### Table of elastic constant C13, elastic constant C33 and mean nearest-neighbour distance for crystals of the NiAs type

MACE-MPA-0 calculations in MACE 0.3.16 supply the elastic constant C13, elastic constant C33 and mean nearest-neighbour distance for the 14 crystals of the NiAs type of this table.

| crystal | C13 (GPa) | C33 (GPa) | mean nearest-neighbour distance (Å) |
|---|---|---|---|
| NbN | 254.9 | 609 | 2.22 |
| TaN | 182.7 | 472 | 2.23 |
| SmGd | 18.0 | 79 | 3.58 |
| NbSe | 134.7 | 272 | 2.64 |
| NiPd | 108.9 | 317 | 2.63 |
| CoRu | 134.6 | 430 | 2.58 |
| AlSb | 43.8 | 58 | 2.87 |
| AlRu | 152.2 | 276 | 2.56 |
| AlAs | 58.4 | 149 | 2.65 |
| PdS | 103.1 | 171 | 2.56 |
| NiSb | 62.7 | 178 | 2.61 |
| PtBi | 72.6 | 189 | 2.85 |
| NbCu | 106.5 | 145 | 2.50 |
| TiCu | 78.2 | 143 | 2.49 |

The largest mean nearest-neighbour distance is found for SmGd and the smallest for NbN, with 3.58 Å and 2.22 Å. A larger mean nearest-neighbour distance mostly goes with a lower elastic constant C13. One exception is NbSe. It has a larger mean nearest-neighbour distance than TiCu, 2.64 Å against 2.49 Å, but a higher elastic constant C13, 134.7 GPa against 78.2 GPa.